Using VASP 6.6.1, the band gap, volume per atom, maximum zone-centre phonon frequency without LO shift and formation energy were calculated at the LDA level for 8 crystals that contain cadmium, and the values are summarised in the following table.

| crystal | structure | band gap (eV) | volume per atom (Å³) | max. phonon at Γ, no LO shift (cm⁻¹) | formation energy (eV/atom) |
|---|---|---|---|---|---|
| ScInCdO4 | R3m | 1.315 | 13.3 | 609.8 | -2.3872 |
| CdAg | CsCl type | 0.000 | 17.5 | 145.9 | -0.0751 |
| Cd2Si | antifluorite | 0.000 | 20.9 | 199.6 | 0.2096 |
| Cd3SiTe | Pmmm | 0.000 | 23.6 | 278.4 | 0.1689 |
| CdS | zinc blende | 0.952 | 24.0 | 245.9 | -0.6754 |
| BeCdTeSe | Pmm2 | 1.006 | 24.1 | 470.9 | -0.4332 |
| MgCd2HgTe4 | Pm | 0.485 | 33.1 | 257.4 | -0.4185 |
| HgCdTe2 | P3m1 | 0.000 | 33.4 | 150.6 | -0.2413 |

In general, the formation energy tends to be lower where the band gap is larger. BeCdTeSe and CdS depart from this pattern: with 1.006 eV against 0.952 eV, BeCdTeSe has the larger band gap, yet its formation energy of -0.4332 eV/atom is higher than the -0.6754 eV/atom found for CdS.

The band gaps obtained with LDA generally underestimate those found by experiment. The calculations say nothing about the synthesisability of these crystals, some of which have been proposed only on paper.